### Point defects in crystals that contain selenium and their defect formation energy and gap between filled and empty levels

The following table gathers calculated defect formation energy and gap between filled and empty levels for 8 point defects in crystals that contain selenium. The calculations were performed in Quantum ESPRESSO at the PBE level.

```json
[
  {"crystal": "Hg2SeS", "crystal structure": "P3m1", "defect": "Se-on-S antisite, cell of 36 atoms", "defect formation energy (eV)": -0.1, "gap between filled and empty levels (eV)": 0.0},
  {"crystal": "ZnCd3SeS3", "crystal structure": "P3m1", "defect": "Se-on-S antisite (site 2 of 3), cell of 32 atoms", "defect formation energy (eV)": 0.1, "gap between filled and empty levels (eV)": 1.0},
  {"crystal": "LiPSe2", "crystal structure": "Cc", "defect": "P vacancy, +2.4% biaxial strain in the (100) plane, cell of 31 atoms", "defect formation energy (eV)": 1.0, "gap between filled and empty levels (eV)": 0.0},
  {"crystal": "Mg3HgSe2S2", "crystal structure": "Pmm2", "defect": "Se-on-Hg antisite, cell of 32 atoms", "defect formation energy (eV)": 1.8, "gap between filled and empty levels (eV)": 1.2},
  {"crystal": "Cd3Te2Se", "crystal structure": "P3m1", "defect": "Se vacancy, cell of 23 atoms", "defect formation energy (eV)": 2.5, "gap between filled and empty levels (eV)": 0.9},
  {"crystal": "Zn2Cd3SeS4", "crystal structure": "R3m", "defect": "Zn vacancy (next to 3 S and 1 Se), cell of 29 atoms", "defect formation energy (eV)": 3.5, "gap between filled and empty levels (eV)": 0.0},
  {"crystal": "Zn2SeS", "crystal structure": "R3m", "defect": "Zn-on-S antisite, cell of 28 atoms", "defect formation energy (eV)": 4.5, "gap between filled and empty levels (eV)": 0.2},
  {"crystal": "Li8SeS3", "crystal structure": "Pm-3m", "defect": "Li-on-Se antisite, cell of 48 atoms", "defect formation energy (eV)": 6.5, "gap between filled and empty levels (eV)": 0.0}
]
```

Within this table, the defect formation energy and the gap between filled and empty levels show no clear relation to one another. The defect energies apply to neutral defects, atoms being exchanged with the pure elements.